Calculations with PBEsol in VASP gave the densities of 10 crystals that contain sulfur, which the table reports. The calculations do not determine the mean atomic mass, which the formula gives. The calculations say nothing about whether every crystal here can be made. Some have so far existed only on paper.

| crystal | structure | mean atomic mass (u) | density (g/cm³) |
|---|---|---|---|
| TiSiS4 | Cmmm | 34 | 3.18 |
| KNbS3 | Amm2 | 46 | 3.29 |
| Zn4SeS3 | P3m1 | 55 | 4.53 |
| FeCo8Se4S4 | I4/mmm | 57 | 6.67 |
| NaBiS2 | P4/mmm | 74 | 5.49 |
| Ba2SeS3 | P1 | 75 | 4.26 |
| Ge3TeSeS | Cm | 76 | 5.61 |
| La2SnPbS6 | P2_1/c | 80 | 5.41 |
| Sb3Se2S | P-3m1 | 93 | 6.40 |
| Sn2Pb2TeSeS2 | Pc | 115 | 7.07 |

Crystals with a higher density tend to have a higher mean atomic mass. The tendency does not hold for FeCo8Se4S4 compared with La2SnPbS6. Although the density of FeCo8Se4S4 is higher, at 6.67 g/cm³ against 5.41 g/cm³, its mean atomic mass of 57 u is lower than the 80 u of La2SnPbS6. La2SnPbS6 has the heavier atoms, yet it is less dense than FeCo8Se4S4. Its atoms take up more room, 24.45 Å³ per atom against 14.24 Å³. Since density is mean atomic mass divided by volume per atom, this accounts for the difference. Splitting the table gives 6 crystals that contain selenium, with a mean density of 5.76 g/cm³. The other crystals average 4.34 g/cm³. The density is highest for Sn2Pb2TeSeS2, at 7.07 g/cm³, and lowest for TiSiS4, at 3.18 g/cm³.